**Computed elastic constant C13 and band gap for crystals of four elements**

We calculated the elastic constant C13 and band gap of 10 crystals of four elements. The calculations used HSE06 and were run in the unnamed code.

```
crystal,C13 (GPa),band gap (eV)
VMoSi2C4 (P3m1),146.54,0.0
Al4Co2RhRu (I4/mmm),117.62,0.0
Zr3Al3Cu2Rh (P-62m),107.74,0.0
InNiAuSn (P3m1),76.56,0.0
SrYFe2O5 (P4/mmm),68.90,0.0
Ga2CuPS2 (I-4m2),61.54,1.6
Al3CuP2Se2 (P-4m2),59.50,1.9
Ca2AuBrO2 (R-3m),33.51,4.1
BaCa3Sb2O (I4mm),23.53,1.4
Sr6SiGeO2 (P4/mmm),22.34,0.3
```

As a tendency, the band gap is smaller in crystals whose elastic constant C13 is higher. Al3CuP2Se2 and Sr6SiGeO2 go against this. Al3CuP2Se2 has a higher elastic constant C13 (59.50 GPa against 22.34 GPa), yet its band gap is larger (1.9 eV against 0.3 eV).